**Computed density and volume per atom for crystals that contain rubidium**

With PBE in the unnamed code, the density and volume per atom were calculated for 12 crystals that contain rubidium. The table collects the results. The column for mean atomic mass comes straight from the formula of each crystal, not from the calculations.

| crystal | structure | mean atomic mass (u) | density (g/cm³) | volume per atom (Å³) |
|---|---|---|---|---|
| RbSr | rock salt | 87 | 1.796 | 80.0 |
| Rb3NaH | Pm-3m | 56 | 1.855 | 50.2 |
| Rb2H3 | P6/mmm | 35 | 1.622 | 35.6 |
| RbAl2 | I4/mcm | 46 | 2.215 | 34.8 |
| Rb2H3 | R-3m | 35 | 1.758 | 32.9 |
| RbAgBr2 | R-3m | 88 | 4.532 | 32.3 |
| Rb3NaO2 | Cmmm | 52 | 2.976 | 29.0 |
| RbOs2 | CdI2 type | 155 | 9.102 | 28.3 |
| RbFe3 | P6_3/mmc | 63 | 3.895 | 27.0 |
| Rb2ZnPdC6N6 | Fm-3m | 31 | 2.377 | 21.8 |
| RbCu3 | Cu3Au type | 69 | 5.611 | 20.4 |
| RbAl2O3 | P6/mmm | 31 | 4.223 | 12.3 |

Of all entries, RbSr has the largest volume per atom (80.0 Å³) and RbAl2O3 the smallest (12.3 Å³). Sorting by volume per atom brings out a trend: the density is mostly lower where the volume per atom is larger, even if not in every case.

For RbAgBr2 and Rb2ZnPdC6N6 the tendency is reversed: volume per atom 32.3 Å³ against 21.8 Å³, density 4.532 g/cm³ against 2.377 g/cm³, so RbAgBr2 has the larger volume per atom but the higher density. Although each atom of RbAgBr2 takes up more room than in Rb2ZnPdC6N6, RbAgBr2 has the higher density. Its mean atomic mass of 88 u, compared with 31 u, explains this fully.